# Calculated maximum zone-centre phonon frequency without LO shift, density and band gap of crystals that contain caesium

For this entry we calculated the maximum zone-centre phonon frequency without LO shift, density and band gap of 6 crystals that contain caesium, using PBEsol as implemented in GPAW.

```
crystal,structure,"max. phonon at Γ, no LO shift (cm⁻¹)",density (g/cm³),band gap (eV)
Cs2PdCl4,P4/mmm,325.8,3.42,1.75
CsN2,I4/mmm,1931.1,3.61,0.00
CsBr,rock salt,72.4,3.79,4.33
Cs2PtCl6,Fm-3m,332.4,4.24,1.93
Cs2AgBiBr6,Fm-3m,175.1,5.03,1.07
CsRbHfI6,F-43m,153.4,5.08,1.98
```

There is a rough trend in the table: a larger band gap mostly comes with a lower maximum zone-centre phonon frequency without LO shift. Take Cs2PtCl6 (band gap 1.93 eV, maximum zone-centre phonon frequency without LO shift 332.4 cm⁻¹) and Cs2AgBiBr6 (band gap 1.07 eV, maximum zone-centre phonon frequency without LO shift 175.1 cm⁻¹). The first has the larger band gap, but its maximum zone-centre phonon frequency without LO shift is higher, which goes against the trend. No crystal in the table has a band gap above that of CsBr (4.33 eV) or below that of CsN2 (0.00 eV).